Calculations with PET-OMat-S in UPET give the lattice parameter a, density and transverse speed of sound of the 7 crystals with the half-Heusler structure that contain bismuth listed in the table below.

| crystal | a (Å) | density (g/cm³) | transverse speed of sound (km/s) |
|---|---|---|---|
| YPtBi | 6.7464 | 10.66 | 1.995 |
| DyPtBi | 6.7392 | 12.29 | 1.902 |
| YPdBi | 6.7344 | 8.79 | 2.098 |
| MgMnBi | 6.5992 | 6.66 | 1.139 |
| YNiBi | 6.4874 | 8.67 | 2.437 |
| HfCoBi | 6.1967 | 12.46 | 2.346 |
| VFeBi | 5.9372 | 10.02 | 1.595 |

Of all the crystals in the table, HfCoBi has the highest density, 12.46 g/cm³, and MgMnBi the lowest, 6.66 g/cm³. Between the density and the transverse speed of sound no clear relation can be seen in this table. Along the series YNiBi 8.67 g/cm³, YPdBi 8.79 g/cm³, YPtBi 10.66 g/cm³, in which a single element moves down its group, the density goes up with every step.